For 11 crystals of space group C2/m, the minimum direct gap and density were calculated with LDA, using CP2K, and are listed below.

| crystal | minimum direct gap (eV) | density (g/cm³) |
|---|---|---|
| Y2ScInN4 | 1.34 | 6.40 |
| Si5Ge | 0.57 | 2.97 |
| BiI | 0.42 | 7.27 |
| InBiSe3 | 0.33 | 7.23 |
| Mg2ZnCl6 | 4.55 | 2.93 |
| MoSeS | 1.38 | 6.23 |
| ZnGe2O3 | 2.14 | 5.44 |
| Ge3SnO8 | 1.57 | 6.63 |
| ZnSn2O3 | 1.70 | 6.22 |
| V2ZnO6 | 2.15 | 4.67 |
| Na2CaSnO4 | 2.11 | 4.56 |

BiI shows the highest density in the table, 7.27 g/cm³. The lowest density, 2.93 g/cm³, belongs to Mg2ZnCl6. Ordering the crystals by minimum direct gap shows that the density is generally lower where the minimum direct gap is larger. ZnSn2O3 and Si5Ge depart from this tendency. The minimum direct gap of ZnSn2O3 is larger (1.70 eV against 0.57 eV), but its density is higher (6.22 g/cm³ against 2.97 g/cm³).